Calculated values of the minimum direct gap, volume per atom and density are reported for 14 crystals of space group C2/m. All calculations were performed with VASP 6.6.1 at the PBE level.

| crystal | minimum direct gap (eV) | volume per atom (Å³) | density (g/cm³) |
|---|---|---|---|
| K2LaLuS4 | 2.56 | 27.229 | 3.97 |
| Li2Al3AuO6 | 2.60 | 10.552 | 5.09 |
| TlBiSeS | 0.43 | 29.219 | 7.45 |
| TiSiSn2O8 | 1.80 | 10.906 | 5.60 |
| YIn3N4 | 0.70 | 13.486 | 7.53 |
| TiO2 | 2.90 | 12.198 | 3.62 |
| Zr3Hf2O10 | 3.61 | 11.053 | 7.92 |
| Pb8Te7Se | 0.77 | 34.718 | 7.86 |
| LuAlSi2O7 | 4.88 | 11.072 | 5.05 |
| LaScO3 | 3.89 | 14.376 | 5.36 |
| Si2Sn | 0.57 | 24.974 | 3.88 |
| Ba2LaNbO6 | 3.22 | 16.524 | 6.05 |
| ZnPtSe2 | 0.97 | 21.638 | 8.03 |
| Li7InO4 | 1.29 | 13.163 | 2.39 |

Within this table, the volume per atom shows no systematic dependence on the density. The mean atomic mass, in u, is divided by the volume per atom, in Å³, to give the density, which is converted to g/cm³ by multiplication by 1.6605. Similar densities are obtained for Zr3Hf2O10 and Pb8Te7Se (7.92 g/cm³ against 7.86 g/cm³), whereas their volumes per atom are clearly distinct (11.053 Å³ against 34.718 Å³).